# Crystals that contain lead and their computed density, volume per atom and formation energy

For 6 crystals that contain lead I ran r2SCAN calculations in the unnamed plane-wave code. The table shows the resulting density, volume per atom and formation energy. The mean atomic mass isn't a calculated result. It follows directly from the formula.

| crystal | structure | density (g/cm³) | volume per atom (Å³) | formation energy (eV/atom) | mean atomic mass (u) |
|---|---|---|---|---|---|
| GeSn2Pb2 | Imm2 | 6.8 | 35.3 | 0.15 | 145 |
| CaGeSnPb5O2 | Amm2 | 8.7 | 24.9 | -0.56 | 130 |
| LiSnPb | P6_3/mmc | 7.0 | 26.2 | -0.10 | 111 |
| SiSnPb2P4 | I-4 | 5.7 | 25.0 | 0.02 | 86 |
| Ti2Pb2P3Cl3 | P-6m2 | 5.6 | 21.1 | -0.74 | 71 |
| LiOsPb2O6 | Fm-3m | 9.6 | 12.3 | -1.34 | 71 |

I get the largest volume per atom for GeSn2Pb2, 35.3 Å³, and the smallest volume per atom for LiOsPb2O6, 12.3 Å³. The formation energy and the volume per atom follow each other fairly well: a higher formation energy mostly means a larger volume per atom, with some exceptions. One case that doesn't fit is SiSnPb2P4 compared with LiSnPb. The formation energy of SiSnPb2P4 is 0.02 eV/atom and that of LiSnPb is -0.10 eV/atom, but the volume per atom of SiSnPb2P4 (25.0 Å³) is smaller than the 26.2 Å³ of LiSnPb.